### Density, shear modulus and elastic constant C44 for a set of crystals of space group P6_3/mmc

Using LDA in SIESTA, we obtain the density, shear modulus and elastic constant C44 of 9 crystals of space group P6_3/mmc. The table below lists the results. Volumes from LDA tend to fall a little short of measured ones, which makes the densities slightly too high.

| crystal | density (g/cm³) | shear modulus (GPa) | C44 (GPa) |
|---|---|---|---|
| WMoN2 | 13.1 | 232.6 | 239.03 |
| LiTaO2 | 10.0 | 125.7 | 74.75 |
| Ge | 5.3 | 47.4 | 37.84 |
| Na3P | 1.9 | 17.8 | 12.91 |
| Na3As | 2.6 | 16.2 | 11.53 |
| Na3Sb | 2.9 | 14.5 | 9.58 |
| Sn | 5.7 | 24.4 | 19.73 |
| InSe | 5.7 | 16.5 | 10.95 |
| CdSe | 6.0 | 14.9 | 17.51 |

The elastic constant C44 is highest for WMoN2, at 239.03 GPa, and lowest for Na3Sb, at 9.58 GPa. Where the elastic constant C44 is higher, the shear modulus is mostly higher too.

Compared with InSe, CdSe has a higher elastic constant C44, 17.51 GPa against 10.95 GPa, but a shear modulus that is lower, 14.9 GPa against 16.5 GPa. The elastic constant C44 decreases steadily along Na3P 12.91 GPa, Na3As 11.53 GPa, Na3Sb 9.58 GPa, where one element moves down its group of the periodic table.